Calculations with PET-OMAD-S in UPET 0.3.1 yield the density and minimum optical phonon frequency of the 16 crystals of two elements in the table.

```
crystal	structure	density (g/cm³)	min. optical phonon at Γ (cm⁻¹)
WC	P6_3mc	12.94	-32.2
NiAs2	C2/c	6.76	21.9
GeSn	C2/m	7.05	48.3
SnO2	P4_2/mnm	6.85	56.1
Si5Sn3	C2/c	4.14	57.4
PtBi	NiAs type	14.85	63.0
Mg3Sb2	P-3m1	4.09	75.0
Na3P	P6_3/mmc	1.79	85.6
SrP	P-62m	3.59	97.8
Si9C	Cm	2.49	117.6
AlSn	WC type	4.97	119.8
SrGe2	CdI2 type	5.23	120.7
PtSn2	fluorite	10.71	128.4
Ga2Pt	antifluorite	10.71	169.4
Al2Mo	CdI2 type	5.57	176.4
V2Al	I4/mmm	5.15	260.0
```

No evident pattern links the minimum optical phonon frequency to the density among these crystals. A mean minimum optical phonon frequency of 185.4 cm⁻¹ holds for the 3 crystals that contain aluminium, and one of 77.6 cm⁻¹ for the others.

A negative entry in the table of phonon frequencies stands for an imaginary frequency and indicates that the structure is unstable in this form.